### Crystals that contain lithium compared by bulk modulus, c-axis product of resistivity and mean free path and Young's modulus

Here are 7 crystals that contain lithium with their bulk modulus, c-axis product of resistivity and mean free path and Young's modulus, all calculated with PBEsol in the unnamed plane-wave code.

```json
[
  {"crystal": "LiPt5", "structure": "P6/mmm", "bulk modulus (GPa)": 186.53, "c-axis product of resistivity and mean free path (×10⁻¹⁶ Ω m²)": 8.97, "Young's modulus (GPa)": 204.93},
  {"crystal": "LiCu2", "structure": "P6/mmm", "bulk modulus (GPa)": 88.83, "c-axis product of resistivity and mean free path (×10⁻¹⁶ Ω m²)": 6.98, "Young's modulus (GPa)": 63.48},
  {"crystal": "LiAuGe", "structure": "P6_3/mmc", "bulk modulus (GPa)": 78.68, "c-axis product of resistivity and mean free path (×10⁻¹⁶ Ω m²)": 9.15, "Young's modulus (GPa)": 64.07},
  {"crystal": "LiAgGe", "structure": "P6_3/mmc", "bulk modulus (GPa)": 68.62, "c-axis product of resistivity and mean free path (×10⁻¹⁶ Ω m²)": 8.97, "Young's modulus (GPa)": 58.92},
  {"crystal": "LiLaSi", "structure": "P6_3/mmc", "bulk modulus (GPa)": 58.46, "c-axis product of resistivity and mean free path (×10⁻¹⁶ Ω m²)": 72.12, "Young's modulus (GPa)": 102.84},
  {"crystal": "LiAlSi", "structure": "P4/nmm", "bulk modulus (GPa)": 46.21, "c-axis product of resistivity and mean free path (×10⁻¹⁶ Ω m²)": 122.52, "Young's modulus (GPa)": 57.79},
  {"crystal": "BaLi5", "structure": "P6/mmm", "bulk modulus (GPa)": 12.36, "c-axis product of resistivity and mean free path (×10⁻¹⁶ Ω m²)": 10.36, "Young's modulus (GPa)": 12.35}
]
```

As a rule, though not a strict one, a crystal with a higher bulk modulus has a smaller c-axis product of resistivity and mean free path. Compare LiPt5 with LiCu2. The bulk modulus is 186.53 GPa for LiPt5 and 88.83 GPa for LiCu2. The c-axis product of resistivity and mean free path is 8.97 ×10⁻¹⁶ Ω m² and 6.98 ×10⁻¹⁶ Ω m². So LiPt5 has the higher bulk modulus and yet the larger c-axis product of resistivity and mean free path. LiAlSi has the largest c-axis product of resistivity and mean free path in the table, 122.52 ×10⁻¹⁶ Ω m², and LiCu2 the smallest, 6.98 ×10⁻¹⁶ Ω m².